The table below lists the surface energy and mean nearest-neighbour distance of 8 films that contain germanium. All values were calculated with SevenNet-0 in SevenNet 0.13.0.

```
crystal          crystal structure    film  surface energy (J/m²)  mean nearest-neighbour distance (Å)
Ag2HgGeSe4(100)              I-42m   5.9 Å                  0.270                                2.460
GePbO4(010)                   Cmmm  13.7 Å                  0.614                                1.984
CaNiGe(100)                 P4/nmm   6.2 Å                  0.735                                2.546
NbGe2(001)                  I4/mmm   4.2 Å                  0.843                                2.747
TiNiSiGe(100)               Pmn2_1   3.8 Å                  0.922                                2.456
Ta2NbGe6(001)                 C222  20.4 Å                  1.105                                2.667
GeSnO4(001)                 P2_1/c   7.6 Å                  1.226                                1.874
CrFeCoGe(110)                F-43m   4.0 Å                  1.896                                2.412
```

Sorting the crystals by surface energy does not bring any order into the mean nearest-neighbour distance. In this table, the two properties are not clearly related. Of all the crystals in the table, CrFeCoGe(110) has the highest surface energy, at 1.896 J/m², and Ag2HgGeSe4(100) has the lowest surface energy, at 0.270 J/m².